### Calculated ionisation energy, electron affinity and band gap for films with (010) faces that contain sulfur

For 12 films with (010) faces that contain sulfur I computed the ionisation energy, electron affinity and band gap using LDA as implemented in GPAW 26.7.0. The values are collected below. The geometries come from an earlier relaxation with PBEsol.

\begin{tabular}{lrrrrr}
\hline
crystal & crystal structure & film & ionisation energy (eV) & electron affinity (eV) & band gap (eV) \\
\hline
Cs2RbKS6(010) & Cm & 11.4 Å & 4.667 & 3.3 & 1.33 \\
Sn2TeS(010) & Cm & 8.5 Å & 4.648 & 4.0 & 0.68 \\
Ge5Te2Se2S(010) & Cm & 4.0 Å & 5.027 & 4.1 & 0.90 \\
HfSnS3(010) & Pnma & 3.7 Å & 6.369 & 4.5 & 1.91 \\
K3S2Cl3O7(010) & – & 8 Å, S at the surface & 6.333 & 3.0 & 3.31 \\
SrSnS3(010) & Pnma & 3.9 Å & 6.694 & 4.3 & 2.41 \\
ZrHfSO3(010) & – & 10 Å, S at the surface & 7.168 & 4.9 & 2.27 \\
ZnBeTeS(010) & Cm & 5.8 Å & 5.921 & 4.1 & 1.80 \\
As2Te2S(010) & Cm & 3.9 Å & 5.564 & 4.4 & 1.19 \\
SnS(010) & Pnma & 10.0 Å & 5.210 & 4.4 & 0.78 \\
GaBSO2(010) & Ima2 & 18.0 Å & 6.433 & 5.4 & 1.08 \\
Bi4Te3S3(010) & Cm & 8.4 Å & 4.836 & 4.0 & 0.84 \\
\hline
\end{tabular}

As a rule, a larger band gap goes with a higher ionisation energy in this table. Compare Cs2RbKS6(010) with SnS(010): the first has the larger band gap (1.33 eV against 0.78 eV) and still the lower ionisation energy (4.667 eV against 5.210 eV). ZnBeTeS(010) and GaBSO2(010) are another exception: ZnBeTeS(010) has the larger band gap (1.80 eV against 1.08 eV), yet its ionisation energy is lower (5.921 eV against 6.433 eV). Mean band gap: 2.22 eV over the 3 crystals that contain oxygen, 1.32 eV over the rest.